### Copper vacancies: calculated defect formation energy and outward shift of the neighbours

The values in the table below are the defect formation energy and outward shift of the neighbours of 9 copper vacancies, calculated with MACE-MPA-0 using MACE.

\begin{tabular}{lrrrr}
\hline
crystal & crystal structure & defect & defect formation energy (eV) & mean outward shift of neighbours (Å) \\
\hline
MnAl4Cu & I422 & Cu vacancy, cell of 23 atoms & 0.8 & -0.063 \\
Al3CoCu2 & P4/mmm & Cu vacancy, cell of 23 atoms & 0.4 & -0.039 \\
Cu2Sb & P4/nmm & Cu vacancy (12-fold site), cell of 23 atoms & 0.4 & -0.034 \\
CoCuPt2 & Pmmm & Cu vacancy, cell of 31 atoms & 1.2 & -0.028 \\
Cu3Se2 & P-42\_1m & Cu vacancy (8-fold site), cell of 29 atoms & 0.2 & -0.009 \\
SrCu5 & P6/mmm & Cu vacancy (6-fold site), +3\% biaxial strain in the (0001) plane, cell of 35 atoms & 0.7 & 0.002 \\
Ni4CuAgSn2 & R-3m & Cu vacancy, cell of 31 atoms & 0.9 & 0.022 \\
CuScO2 & R-3m & Cu vacancy, cell of 27 atoms & 0.8 & 0.067 \\
InCuO2 & P6\_3/mmc & Cu vacancy, cell of 31 atoms & 0.7 & 0.083 \\
\hline
\end{tabular}

No crystal in the table has a defect formation energy above that of the Cu vacancy in CoCuPt2, which is 1.2 eV, or below that of the Cu vacancy in Cu3Se2, which is 0.2 eV. Between the outward shift of the neighbours and the defect formation energy I can see no clear relation in this table. Each defect is neutral, and its energy is for atoms exchanged with the pure elements.